Covered here: 7 point defects in crystals that contain indium, each with its distance to the site's neighbours and change in volume per atom as calculated by PBEsol in VASP.

```
crystal     crystal structure                     defect  mean distance to neighbours (Å)  change in volume (%)
AlGa3In2N6               P3m1  C-doped, cell of 48 atoms                            2.022                  0.21
GaInP2                     Pm  C-doped, cell of 24 atoms                            2.109                 -3.87
Ga2InBP4                 Pmm2                     25% Zn                            2.299                 -1.01
AlGaInAs3                P3m1                   11.1% Si                            2.445                  0.35
In5As4P                   R3m                   6.25% Ge                            2.604                  0.00
Ga2InCuO4               P-6m2                   6.25% As                            2.711                  9.48
In4As3P                  Amm2                   8.33% Sn                            2.748                  1.40
```

Among all entries, Ga2InCuO4 with 6.25% As shows the largest change in volume per atom (9.48 %) and C-doped GaInP2 the smallest (-3.87 %). In general, a larger change in volume per atom goes with a larger distance to the site's neighbours in this table.

Consider C-doped AlGa3In2N6 and Ga2InBP4 with 25% Zn. Although the change in volume per atom of C-doped AlGa3In2N6 is larger (0.21 % against -1.01 %), its distance to the site's neighbours is smaller: 2.022 Å against 2.299 Å. The 4 crystals that contain phosphorus have a mean change in volume per atom of -0.87 %, the others one of 3.35 %.